**Volumes per atom of crystals that contain indium**

We calculated the volumes per atom of 11 crystals that contain indium with PBEsol, using SIESTA, and the results are collected in the table. The mean atomic mass in the table is taken from the formula rather than from the calculations.

```
crystal             volume per atom (Å³)  mean atomic mass (u)
Al2InN3 (Cmc2_1)                    12.0                 35.13
YScInN3 (Imm2)                      12.8                 48.45
InMo6S8 (R-3)                       18.0                 63.13
In2CdGeAs4 (I-42m)                  27.1                 89.30
Al2Ga2InP5 (I-4m2)                  21.6                 46.31
InB5Sb4As2 (P3m1)                   19.0                 67.15
In2AsP (R3m)                        27.3                 83.88
LiMgInNi (F-43m)                    15.4                 51.19
In3SbP2 (P3m1)                      28.7                 88.03
Li2InCd (Heusler)                   17.8                 60.28
Li4AlIn2As (C2/m)                   17.6                 44.91
```

The volume per atom and the mean atomic mass tend to move together. A larger volume per atom usually comes with a higher mean atomic mass, but not in every case. The tendency does not always hold. For Al2Ga2InP5 the volume per atom is 21.6 Å³, for Li2InCd it is 17.8 Å³. The mean atomic mass of Al2Ga2InP5 is 46.31 u, which is lower than the 60.28 u of Li2InCd. No crystal in the table exceeds In3SbP2 in volume per atom, which reaches 28.7 Å³ there, and none falls below Al2InN3, at 12.0 Å³. The mean volume per atom is 25.9 Å³ for the 3 crystals that contain phosphorus and 17.5 Å³ for all the others. Calculations of this kind do not show whether all of these crystals can be made, and some of them exist only on paper.